Maximum atomic spin moment and maximum gap near the Fermi level across a set of point defects in crystals that contain scandium

The table lists maximum atomic spin moment and maximum gap near the Fermi level for 9 point defects in crystals that contain scandium, all calculated with r2SCAN in GPAW 26.7.0.

```
crystal	crystal structure	defect	max. spin moment of an atom (μB)	max. gap near the Fermi level (eV)
Sc2TaNbO8	P2	Cd-doped, cell of 24 atoms	0.11	3.98
ScAsO4	I4_1/amd	25% Si	0.14	4.33
Y3ScO6	R3	Ba-doped, cell of 30 atoms	0.15	4.78
ScBiO3	R3c	Pb-doped, cell of 30 atoms	0.21	1.61
YSc3Al2N6	Cm	16.7% C	0.21	1.30
ScInO3	R3m	Sc vacancy, cell of 34 atoms	0.48	1.65
MgScSe2I	I-4m2	Zr-doped, cell of 25 atoms	0.52	1.77
ScIn3S6	R3	Ti-doped, cell of 40 atoms	0.64	1.48
MgSc2S4	spinel	Ti-doped, cell of 28 atoms	0.73	1.18
```

The maximum atomic spin moment is largest for Ti-doped MgSc2S4 (0.73 μB) and smallest for Cd-doped Sc2TaNbO8 (0.11 μB). A tendency is clear: where the maximum atomic spin moment is larger, the maximum gap near the Fermi level is mostly smaller.

Compare Zr-doped MgScSe2I with YSc3Al2N6 with 16.7% C: Zr-doped MgScSe2I has the larger maximum atomic spin moment, 0.52 μB against 0.21 μB, and still its maximum gap near the Fermi level (1.77 eV) is larger than that of YSc3Al2N6 with 16.7% C (1.30 eV). Comparing Ba-doped Y3ScO6 with Cd-doped Sc2TaNbO8 gives a further exception: the maximum atomic spin moment is larger for Ba-doped Y3ScO6 (0.15 μB) than for Cd-doped Sc2TaNbO8 (0.11 μB), but the maximum gap near the Fermi level is larger for Ba-doped Y3ScO6 (4.78 eV) than for Cd-doped Sc2TaNbO8 (3.98 eV). A mean maximum atomic spin moment of 0.22 μB belongs to the 5 crystals that contain oxygen. For the remaining crystals it is 0.53 μB.